Crystals of space group P6_3/mcm: lattice parameter c and volume per atom

The values in the table are computed ones: the lattice parameter c and volume per atom of 9 crystals of space group P6_3/mcm, from PBEsol runs in the unnamed plane-wave code.

```
crystal     c (Å)  volume per atom (Å³)
Th5Bi3     6.4000                30.809
Hf5CuSn3   5.7509                19.920
Hf3Ti2Ga3  5.3883                17.669
Zr3C2N     5.3534                12.388
Ta5Ge3     5.2780                16.377
Ta5Si3     5.2196                15.738
Ti5Ge3     5.1462                15.663
W5Ge3      5.1439                15.101
Mo5Ge3     5.0910                14.977
```

The largest volume per atom belongs to Th5Bi3 (30.809 Å³), the smallest volume per atom to Zr3C2N (12.388 Å³). If you compare two crystals from the table, the one with the larger volume per atom usually also has the larger lattice parameter c. Compare Ti5Ge3 with Zr3C2N. Although Ti5Ge3 has a larger volume per atom (15.663 Å³ versus 12.388 Å³), its lattice parameter c is smaller (5.1462 Å versus 5.3534 Å).